Using GPAW 26.7.0 at the PBE level, we obtain the minimum direct gaps of 15 crystals of two elements, listed in the table. The structures come from a prior relaxation with PBEsol. We take the mean atomic mass directly from the formula, not from the calculations.

| crystal | structure | minimum direct gap (eV) | mean atomic mass (u) |
|---|---|---|---|
| MnP4 | P-1 | 0.64 | 35.77 |
| PbBr2 | rutile | 2.65 | 122.34 |
| Y2O3 | C2/m | 4.30 | 45.16 |
| Mg3Sb2 | P-3m1 | 1.10 | 63.29 |
| LiF | rock salt | 9.13 | 12.97 |
| SnF2 | P2_12_12_1 | 3.75 | 52.24 |
| Ag2S | Pn-3m | 1.72 | 82.60 |
| GeF2 | P2_12_12_1 | 4.33 | 36.88 |
| SnO2 | P6_222 | 2.06 | 50.24 |
| NaI | rock salt | 3.69 | 74.95 |
| FeP4 | C2/c | 1.01 | 35.95 |
| HfO2 | fluorite | 3.88 | 70.16 |
| GeO2 | C222_1 | 3.58 | 34.88 |
| As2O5 | Fdd2 | 2.27 | 32.83 |
| RbCl | CsCl type | 5.06 | 60.46 |

The minimum direct gap spans from 0.64 eV for MnP4 to 9.13 eV for LiF. In this table the minimum direct gap and the mean atomic mass show no clear relation. Grouping the 3 crystals that contain fluorine gives a mean minimum direct gap of 5.74 eV. Outside this group the mean is 2.66 eV.